The distance to the site's neighbours and maximum atomic spin moment of 8 point defects in crystals that contain silicon were calculated with Quantum ESPRESSO at the PBE level and are collected in the table.

\begin{tabular}{lrrrr}
\hline
crystal & crystal structure & defect & mean distance to neighbours (Å) & max. spin moment of an atom (μB) \\
\hline
BaPtSi & P2\_13 & Fe-doped, cell of 24 atoms & 2.346 & 2.0 \\
Ru4Si3Ge & R3 & Mn-doped, cell of 32 atoms & 2.696 & 1.1 \\
SnSiO4 & Cmmm & 12.5\% N, +3\% biaxial strain in the (010) plane & 2.082 & 0.7 \\
LuYSi2O7 & C2 & 4.76\% N & 1.713 & 0.5 \\
Ni3Si & Cu3Au type & 16.7\% Co & 2.476 & 0.4 \\
SiO2 & P4\_12\_12 & 25\% Sb & 2.007 & 0.2 \\
TiSiO4 & C2 & 4.17\% F & 1.774 & 0.1 \\
Si3Ge3N8 & C2 & B-doped, cell of 28 atoms & 1.625 & 0.1 \\
\hline
\end{tabular}

Crystals with a larger distance to the site's neighbours tend to have a larger maximum atomic spin moment as well. One exception is Ni3Si with 16.7% Co, whose distance to the site's neighbours of 2.476 Å is larger than the 2.082 Å of SnSiO4 with 12.5% N, whilst its maximum atomic spin moment, 0.4 μB, is smaller than 0.7 μB. The largest distance to the site's neighbours belongs to Mn-doped Ru4Si3Ge (2.696 Å), the smallest distance to the site's neighbours to B-doped Si3Ge3N8 (1.625 Å). Of the crystals listed, 4 contain oxygen. Their mean distance to the site's neighbours is 1.894 Å, compared with 2.286 Å for the rest.